### Films with (100) faces: density of states near the Fermi level and work function

Each row holds one of 12 films with (100) faces, with its density of states near the Fermi level and work function as calculated by HSE06 in the unnamed code. A prior relaxation with PBEsol provides the crystal structures for these calculations.

```
crystal	crystal structure	film	DOS within 0.2 eV of the Fermi level (states/eV per atom)	work function (eV)
VRh8(100)	–	8 Å, Rh at the surface	0.77	4.266
MgHf2In4(100)	–	10 Å, Mg at the surface	0.72	3.621
Hf2ZnIn4(100)	–	10 Å, Zn at the surface	0.67	3.867
Ta4W(100)	–	7 Å, Ta at the surface	0.65	4.080
Ta3WMo(100)	–	7 Å, Mo at the surface	0.64	4.134
Hf2Ge2BiSb(100)	–	8 Å, Bi at the surface	0.44	4.021
La5As4P(100)	Immm	6.5 Å	0.36	3.419
CaCo2Si2(100)	I4/mmm	9.6 Å	0.33	4.044
Nb2Te3(100)	C2/m	6.2 Å	0.31	4.726
YCu2Si2(100)	–	8 Å, Cu at the surface	0.30	4.187
BaCo2Ge2(100)	I4/mmm	5.9 Å	0.22	3.292
HfGeTe(100)	P4/nmm	9.6 Å	0.21	4.480
```

The density of states near the Fermi level ranges from 0.21 states/eV per atom for HfGeTe(100) to 0.77 states/eV per atom for VRh8(100). The work function and the density of states near the Fermi level show no clear relation in this table.